**Net spin moment per atom and band gap in crystals that contain tellurium, calculated values**

The table holds 6 crystals that contain tellurium. It lists their net spin moment per atom and band gap. VASP was used to compute these with MS2. All structures had been relaxed with PBE before this step. Mean atomic mass is taken from the formula. It is not part of the computed results.

```
crystal           net moment per atom (μB)  band gap (eV)  mean atomic mass (u)
BaCoSnTe4 (I-4)                       0.43          0.197                117.91
CsFeTe2 (C2/c)                        0.00          0.664                110.99
RbFeTe2 (C2/c)                        0.00          0.565                 99.13
Dy2TeO2 (I4/mmm)                      1.96          0.000                 96.92
MnTe (NiAs type)                      2.18          0.000                 91.27
KFeTe2 (C2/c)                         0.00          0.443                 87.54
```

Among the crystals here, 3 contain iron. For these, the net spin moment per atom averages 0.00 μB. For all others it averages 1.52 μB. Crystals with a larger band gap mostly have a smaller net spin moment per atom. This is a tendency, not a strict rule.